### Crystals of three elements: net spin moment per atom and volume per atom

The table lists net spin moment per atom and volume per atom for 14 crystals of three elements, calculated with PBE in VASP 6.6.1.

```
crystal,structure,net moment per atom (μB),volume per atom (Å³)
NaCrSe2,C2/m,0.0,20.99
GaNi2Sn3,Fd-3m,0.0,18.84
Zr9V4Cr,P6_3/mmc,0.0,19.63
Hf2Ga8Ni,P4/mmm,0.0,16.74
CaZn3Ni2,P6/mmm,0.0,15.92
Sc3NiB4,Immm,0.0,13.02
CaZnFe,Pmc2_1,0.0,20.84
LuZnNi,Pnma,0.0,16.93
Ga6Co7Ge2,Fd-3m,0.0,12.61
CrCo2Cu,R-3m,0.1,11.09
Rb3Fe4Ge16,I4/mmm,0.2,20.63
Rb4MoS4,P-43m,0.2,34.34
Li3FeF6,R-3,0.5,10.89
Na2MnCl4,Pbam,0.7,23.21
```

The largest volume per atom is found for Rb4MoS4 and the smallest volume per atom for Li3FeF6, at 34.34 Å³ and 10.89 Å³. Across these crystals, the volume per atom gives no clear indication of the net spin moment per atom. For CrCo2Cu and Li3FeF6, the volume per atom is nearly equal (11.09 Å³, 10.89 Å³), whereas the net spin moment per atom is clearly not (0.1 μB, 0.5 μB). Volumes from PBE tend to be slightly larger than measured ones, which makes the densities slightly too low.